# Calculated elastic constant C11, elastic constant C44, effective electron mass and shear modulus of crystals that contain nitrogen

For 14 crystals that contain nitrogen, the elastic constant C11, elastic constant C44, effective electron mass and shear modulus were computed at the PBE level with the unnamed code. The results are collected in the table.

```
crystal     structure  C11 (GPa)  C44 (GPa)  electron mass (mₑ)  shear modulus (GPa)
Ca6GaN5      P6_3/mcm     140.39       11.2                0.34                28.30
Y3GaN4          P-43m     141.07       48.8                0.26                33.04
Ge3Sn3N8          P-6     162.77       45.4                0.15                51.84
Hf3Ge3N8          P-6     186.85       34.8                0.33                38.45
Hf3Si3N8          P-6     222.74       33.4                0.43                43.98
ScGaN2           P3m1     244.88       53.3                0.21                58.90
Mg4Si3SnN8        R3m     253.34       52.1                0.22                69.02
Ga3InN4          P3m1     270.96       69.6                0.10                83.72
Si2PbN4         I-42d     278.84      120.3                0.27                80.64
Ge3N4          P6_3/m     281.40       65.7                0.23                78.87
Lu2Si3N4O3    P-42_1m     294.42       71.7                0.47                89.93
YGa2N3          P-3m1     320.86       73.7                0.29                71.96
ScInN2         P4/nmm     347.88      130.7                0.33               112.19
Ge2SnN4           R3m     370.31      108.0                0.12               117.51
```

- Of all entries, the effective electron mass is largest for Lu2Si3N4O3 (0.47 mₑ) and smallest for Ga3InN4 (0.10 mₑ).
- No systematic connection is found between the effective electron mass and the shear modulus of the crystals listed.
- Averaged over the 3 crystals that contain tin, the effective electron mass is 0.16 mₑ. For the other crystals the average is 0.30 mₑ.